The table below holds the maximum gap near the Fermi level and substitution energy of 11 point defects in crystals that contain lithium. All values were calculated with PBE in ABINIT.

```
crystal     crystal structure                                                              defect  max. gap near the Fermi level (eV)  substitution energy (eV)
LiScS2                   R-3m                                          Sb-doped, cell of 28 atoms                                 0.5                     3.943
LiSi2N3                Cmc2_1                                          Ga-doped, cell of 36 atoms                                 4.8                     3.823
Li2Si2O5                 Ccc2                                           B-doped, cell of 36 atoms                                 4.9                     3.627
LiAgF2                  I-42d                                          Cd-doped, cell of 32 atoms                                 1.0                     2.808
SrLi4S2Br2             P4/mmm                                          Ag-doped, cell of 36 atoms                                 2.7                     1.659
LiO                  P6_3/mmc                                           S-doped, cell of 32 atoms                                 1.5                     1.635
Ba2NaLiH6               Fm-3m                                          Cd-doped, cell of 40 atoms                                 2.1                     1.489
LiSnCl3                   R3c                                          Mg-doped, cell of 30 atoms                                 2.5                     1.262
LiH                 rock salt                                          Na-doped, cell of 54 atoms                                 3.1                     0.937
LiPSe2                     Cc  I-doped, +2.4% biaxial strain in the (100) plane, cell of 32 atoms                                 0.3                     0.697
NaLiCl2O8                Amm2                                           S-doped, cell of 24 atoms                                 5.4                    −5.087
```

The maximum gap near the Fermi level does not follow the substitution energy in any clear way here. Energies are for neutral defects whose atoms are exchanged with the pure elements.